Table of volume per atom and density for 11 crystals of four elements. The calculations were done in UPET 0.3.1 with PET-OMat-S. Mean atomic mass comes straight from the formula, not from the calculations.

| crystal | mean atomic mass (u) | volume per atom (Å³) | density (g/cm³) |
|---|---|---|---|
| LaCeB8C4 (I4/mmm) | 29.5 | 9.3 | 5.272 |
| Mn2Al4CoCu (Pmmm) | 42.5 | 12.8 | 5.531 |
| NaLiVO2 (Cm) | 22.6 | 13.1 | 2.854 |
| AlGa5As2N4 (Cm) | 48.5 | 14.7 | 5.457 |
| Sr2TiPbO6 (P4mm) | 52.6 | 15.2 | 5.739 |
| MgBe3Ge4P8 (C2) | 36.9 | 18.9 | 3.233 |
| KSrAl7Ge (P4mm) | 38.8 | 22.5 | 2.866 |
| CsFeMoP2 (I-4m2) | 69.3 | 23.1 | 4.994 |
| GaIn3Sb2N2 (Pm) | 85.7 | 23.2 | 6.125 |
| In3BSbP3 (P3m1) | 71.2 | 24.5 | 4.819 |
| Na3YMgSe4 (P-43m) | 55.3 | 29.4 | 3.129 |

Of all crystals in the table, Na3YMgSe4 has the largest volume per atom (29.4 Å³) and LaCeB8C4 the smallest volume per atom (9.3 Å³). There is a general tendency for a larger volume per atom to come with a higher mean atomic mass.

MgBe3Ge4P8 and Mn2Al4CoCu don't fit this. The volume per atom of MgBe3Ge4P8 is larger (18.9 Å³ vs. 12.8 Å³), but its mean atomic mass of 36.9 u is lower than the 42.5 u of Mn2Al4CoCu. Same story for KSrAl7Ge versus AlGa5As2N4. The volume per atom of KSrAl7Ge is larger, 22.5 Å³ compared with 14.7 Å³, but its mean atomic mass is lower, at 38.8 u against 48.5 u for AlGa5As2N4.